This table brings together the band gap, lattice parameter a and Grüneisen parameter of 6 crystals of space group Pm-3m that contain fluorine. The numbers come from calculations with PBEsol in Quantum ESPRESSO.

```
crystal	band gap (eV)	a (Å)	Grüneisen parameter at 300 K
HgPb3F8	2.981	5.7973	2.824
Rb3KF4	5.643	5.5398	1.750
RbK3F4	5.791	5.3835	1.649
K4HF3	4.108	5.3354	1.538
KNa3F4	5.533	4.8746	1.909
Na4HF3	5.177	4.6528	1.535
```

Sorting the table by lattice parameter a shows that the Grüneisen parameter mostly increases along with it, in the sense that a larger lattice parameter a tends to go with a larger Grüneisen parameter. Compare RbK3F4 with KNa3F4: the lattice parameter a is larger for RbK3F4 (5.3835 Å against 4.8746 Å), while the Grüneisen parameter is smaller (1.649 against 1.909). Among these crystals, HgPb3F8 has the largest Grüneisen parameter, at 2.824, while Na4HF3 has the smallest Grüneisen parameter, at 1.535.